# The formation energy, density of states near the Fermi level and lattice parameter c of crystals of space group I4/mmm

None of the numbers in this table were measured. They are the formation energy, density of states near the Fermi level and lattice parameter c of 8 crystals of space group I4/mmm, computed with MS0 in VASP 6.6.1. The mean atomic mass in the table is not a result of the calculations. It follows directly from the chemical formula.

\begin{tabular}{lrrrr}
\hline
crystal & formation energy (eV/atom) & DOS within 0.2 eV of the Fermi level (states/eV per atom) & c (Å) & mean atomic mass (u) \\
\hline
P2SeO2 & -0.13 & 0.1 & 10.69 & 34.58 \\
HfCu2Si2 & -0.28 & 0.2 & 10.09 & 72.35 \\
GaSe & -0.32 & 0.1 & 10.53 & 74.35 \\
InSe & -0.44 & 0.1 & 11.46 & 96.90 \\
As2SeO2 & -0.50 & 0.0 & 11.11 & 52.16 \\
HfNi2Si2 & -0.64 & 0.5 & 9.51 & 70.41 \\
HfRu2Si2 & -0.66 & 0.3 & 9.19 & 87.36 \\
HfCo2Si2 & -0.66 & 0.4 & 9.48 & 70.51 \\
\hline
\end{tabular}

Of all the crystals in the table, InSe has the largest lattice parameter c, at 11.46 Å, and HfRu2Si2 has the smallest, at 9.19 Å. On the whole, the density of states near the Fermi level and the lattice parameter c move in opposite directions: where the density of states near the Fermi level is higher, the lattice parameter c is usually smaller. Compare HfNi2Si2 and HfRu2Si2: the density of states near the Fermi level is higher for HfNi2Si2 (0.5 states/eV per atom, against 0.3 states/eV per atom), while the lattice parameter c is larger (9.51 Å, against 9.19 Å). The 4 crystals that contain selenium have a mean lattice parameter c of 10.95 Å, while the rest average 9.57 Å.